Maximum shift of a host atom and outward shift of the neighbours for molybdenum vacancies

The table below gives calculated maximum shift of a host atom and outward shift of the neighbours for 17 molybdenum vacancies, obtained with PET-OMat-S as implemented in UPET.

| crystal | crystal structure | defect | max. shift of a host atom (Å) | mean outward shift of neighbours (Å) |
|---|---|---|---|---|
| W3Mo5 | Pmmm | Mo vacancy (site 1 of 4), cell of 31 atoms | 0.023 | -0.02 |
| Nb4WMo5 | P4/mmm | Mo vacancy (site 1 of 3), cell of 39 atoms | 0.027 | -0.02 |
| TaCo6Mo | P4/mmm | Mo vacancy, cell of 31 atoms | 0.046 | -0.04 |
| TiCrMo2B4 | Amm2 | Mo vacancy, cell of 23 atoms | 0.060 | -0.01 |
| WMoC | P3m1 | Mo vacancy, cell of 26 atoms | 0.061 | -0.06 |
| TaWMo2P4 | Amm2 | Mo vacancy (site 1 of 2), cell of 23 atoms | 0.074 | -0.06 |
| TiNbMo2 | C2/m | Mo vacancy, cell of 31 atoms | 0.092 | 0.00 |
| CrW2MoN4 | P-3m1 | Mo vacancy, cell of 31 atoms | 0.093 | 0.01 |
| CrAlMo | I4mm | Mo vacancy, cell of 26 atoms | 0.096 | -0.02 |
| TiTaAl12Mo2 | I4/mmm | Mo vacancy, cell of 31 atoms | 0.107 | -0.03 |
| AlPtMo6 | Pm-3 | Mo vacancy, cell of 31 atoms | 0.113 | -0.02 |
| WMoN2 | Imm2 | Mo vacancy (site 2 of 2), cell of 23 atoms | 0.120 | 0.01 |
| YNbMo4 | F-43m | Mo vacancy, cell of 23 atoms | 0.127 | 0.00 |
| MoTeS | – | Mo vacancy, sheet, cell of 35 atoms | 0.130 | 0.04 |
| TaWMo2C4 | P3m1 | Mo vacancy (site 2 of 2), cell of 31 atoms | 0.134 | 0.11 |
| TiMo3N4 | P-6m2 | Mo vacancy (site 2 of 2), cell of 31 atoms | 0.141 | 0.04 |
| NbMo3N4 | P-6m2 | Mo vacancy (site 2 of 2), cell of 31 atoms | 0.144 | 0.03 |

- The Mo vacancy in NbMo3N4 has the largest maximum shift of a host atom of all entries, at 0.144 Å. At the other end is the Mo vacancy in W3Mo5, with 0.023 Å.
- On the whole, outward shift of the neighbours and maximum shift of a host atom rise together: where the outward shift of the neighbours is larger, the maximum shift of a host atom tends to be larger as well.
- The trend does not hold for the Mo vacancy in W3Mo5 and the Mo vacancy in TaWMo2P4. Although the Mo vacancy in W3Mo5 has the larger outward shift of the neighbours of the two (-0.02 Å versus -0.06 Å), its maximum shift of a host atom of 0.023 Å is smaller than that of the Mo vacancy in TaWMo2P4 (0.074 Å).
- Splitting the table, the 4 crystals that contain nitrogen average 0.124 Å in maximum shift of a host atom, and the remainder 0.084 Å.